**Change in volume per atom, density of states near the Fermi level and distance to the site's neighbours across point defects in crystals that contain phosphorus**

This table covers 12 point defects in crystals that contain phosphorus. It shows change in volume per atom, density of states near the Fermi level and distance to the site's neighbours. These were computed with PBEsol, using VASP.

| crystal | crystal structure | defect | change in volume (%) | DOS within 0.4 eV of the Fermi level (states/eV per atom) | mean distance to neighbours (Å) |
|---|---|---|---|---|---|
| AlGa3P2N2 | P3m1 | Ge-doped, cell of 32 atoms | 4.31 | 0.144 | 2.336 |
| Ta2WMoP4 | Cm | 25% As | 2.69 | 0.416 | 2.534 |
| Ga2SbP | R3m | 25% Cd | 2.14 | 0.175 | 2.712 |
| Nb4AsP3 | Pmm2 | 12.5% Zr, −2% biaxial strain in the (001) plane | 1.70 | 0.435 | 2.582 |
| TaGaP | P-62m | 11.1% As | 1.29 | 0.479 | 2.658 |
| InPd5P | P4/mmm | 25% As | 1.07 | 0.212 | 2.464 |
| SrCuP | P6_3/mmc | Zn-doped, cell of 24 atoms | 0.60 | 0.239 | 2.375 |
| ScP | rock salt | Si-doped, cell of 32 atoms | 0.50 | 0.203 | 2.672 |
| WMoSb2P2 | Cm | 12.5% Te | 0.26 | 0.314 | 2.709 |
| LaFe4P12 | Im-3 | 12.5% Ni | 0.19 | 0.053 | 2.275 |
| Ta2AsP | Imm2 | 25% Nb | 0.14 | 0.206 | 2.563 |
| NiWP | P-62m | S-doped, cell of 27 atoms | -0.02 | 0.597 | 2.225 |

Is change in volume per atom related to distance to the site's neighbours in this table? Not in any clear way. Ga2SbP with 25% Cd and WMoSb2P2 with 12.5% Te have nearly the same distance to the site's neighbours: 2.712 Å and 2.709 Å. Their change in volume per atom differs clearly: 2.14 % against 0.26 %. The distance to the site's neighbours ranges from 2.225 Å for S-doped NiWP to 2.712 Å for Ga2SbP with 25% Cd.